Data for crystals that contain gallium: formation energy and mean nearest-neighbour distance

Values of formation energy and mean nearest-neighbour distance are given for 18 crystals that contain gallium. They were obtained from r2SCAN calculations run in GPAW 26.7.0. The mean atomic mass is not a calculated result. It follows from the chemical formula. Calculations of this kind do not show whether all of these crystals can be made. Some of them exist only on paper.

| crystal | formation energy (eV/atom) | mean nearest-neighbour distance (Å) | mean atomic mass (u) |
|---|---|---|---|
| Ga5GePb2 (P3m1) | 0.11 | 2.63 | 104 |
| AlGa2Co3 (I4/mmm) | -0.30 | 2.46 | 57 |
| YAl2GaN4 (P-42m) | -1.18 | 1.97 | 34 |
| Nb6GaPt (Pm-3) | -0.35 | 2.64 | 103 |
| CaLiGaAs2 (P3m1) | -0.91 | 2.58 | 53 |
| HfZn3Ga3 (R-3m) | -0.20 | 2.76 | 83 |
| Ga7Pd3 (Im-3m) | -0.45 | 2.58 | 81 |
| AlGaCu2O4 (P-3m1) | -1.87 | 1.89 | 36 |
| GaRu3 (Cu3Au type) | 0.13 | 2.69 | 93 |
| KGaTe2 (I-42d) | -0.82 | 2.84 | 91 |
| GaIn2Sb3 (Imm2) | -0.24 | 2.71 | 111 |
| NaGa2AgSe4 (I-4) | -0.77 | 2.50 | 73 |
| Ga5GeSn2 (P3m1) | 0.14 | 2.62 | 82 |
| Ga3Fe (P4_2/mnm) | -0.12 | 2.35 | 66 |
| LiGaTe2 (I4/mcm) | -0.63 | 2.82 | 83 |
| Ga3InSbAs3 (Cm) | -0.37 | 2.51 | 84 |
| BaGa2Au3 (P-3m1) | -0.51 | 2.81 | 145 |
| Ga3InSb2As2 (Amm2) | -0.29 | 2.56 | 90 |

Crystals with a larger mean nearest-neighbour distance tend to have a higher mean atomic mass. A deviation: LiGaTe2 has mean nearest-neighbour distance 2.82 Å and mean atomic mass 83 u, while Ga5GePb2 has mean nearest-neighbour distance 2.63 Å and mean atomic mass 104 u. Although the mean nearest-neighbour distance of LiGaTe2 is larger, its mean atomic mass is lower. KGaTe2 and GaIn2Sb3 also depart from the tendency. KGaTe2 has the larger mean nearest-neighbour distance (2.84 Å against 2.71 Å), but its mean atomic mass, 91 u, is lower than that of GaIn2Sb3, 111 u.